# Table of surface energy, electron affinity, band gap and mean nearest-neighbour distance for films with (010) faces

The table below lists the surface energy, electron affinity, band gap and mean nearest-neighbour distance of 9 films with (010) faces, all of which I calculated with r2SCAN in VASP.

| crystal | crystal structure | film | surface energy (J/m²) | electron affinity (eV) | band gap (eV) | mean nearest-neighbour distance (Å) |
|---|---|---|---|---|---|---|
| ZnHg2Te3(010) | Imm2 | 13.8 Å | 0.2 | 4.3 | 0.908 | 2.7018 |
| Ga2InAs3(010) | Cmc2_1 | 3.5 Å | 0.5 | 3.4 | 1.991 | 2.4368 |
| Ga4InP5(010) | Cm | 3.9 Å | 0.7 | 3.6 | 2.160 | 2.3030 |
| AlGa4As5(010) | Cm | 6.0 Å | 0.8 | 4.8 | 0.546 | 2.4386 |
| Al2GaAs2P(010) | Imm2 | 11.9 Å | 0.9 | 4.1 | 1.431 | 2.3877 |
| YScInN3(010) | Imm2 | 4.7 Å | 1.0 | 2.1 | 1.758 | 2.2530 |
| TiO2(010) | Pbcn | 8.4 Å | 1.1 | 4.5 | 3.003 | 1.8431 |
| MgZn2O3(010) | Imm2 | 19.4 Å | 1.2 | 4.3 | 2.032 | 1.9447 |
| HfO2(010) | P2_1/c | 10.3 Å | 2.9 | 1.5 | 2.266 | 2.0191 |

Crystals with a larger band gap mostly have a smaller mean nearest-neighbour distance, though this is a tendency and not a strict rule. I noticed at least one case that does not fit. With 0.908 eV, the band gap of ZnHg2Te3(010) is larger than the 0.546 eV of AlGa4As5(010), but the mean nearest-neighbour distance of ZnHg2Te3(010) is larger, at 2.7018 Å against 2.4386 Å. The mean band gap is 2.434 eV among the 3 crystals that contain oxygen and 1.466 eV among those that do not.